Using FLEUR MaX-R8.1 with PBE, we computed the minimum direct gaps for a set of 6 crystals with the half-Heusler structure, listed in the table that follows. The geometries used here come from an earlier relaxation with r2SCAN. Mean atomic masses are included for reference. They come from the formulas, not from the calculations.

```
crystal,minimum direct gap (eV),mean atomic mass (u)
KNaSe,2.09,47.0
ZrTeO,0.92,78.3
CsNaSe,1.94,78.3
RbLiSe,2.16,57.1
RbNaSe,1.96,62.5
ScAuSn,1.30,120.2
```

As a rule, though not without exceptions, a crystal with a higher mean atomic mass in this table has a smaller minimum direct gap. Compare RbLiSe with KNaSe: the mean atomic mass is higher for RbLiSe (57.1 u against 47.0 u), while the minimum direct gap is larger (2.16 eV against 2.09 eV).

The 3 crystals that contain sodium have a mean minimum direct gap of 2.00 eV, compared with 1.46 eV for the rest. Moving down a group changes the minimum direct gap in a steady downward way here: KNaSe 2.09 eV, RbNaSe 1.96 eV, CsNaSe 1.94 eV.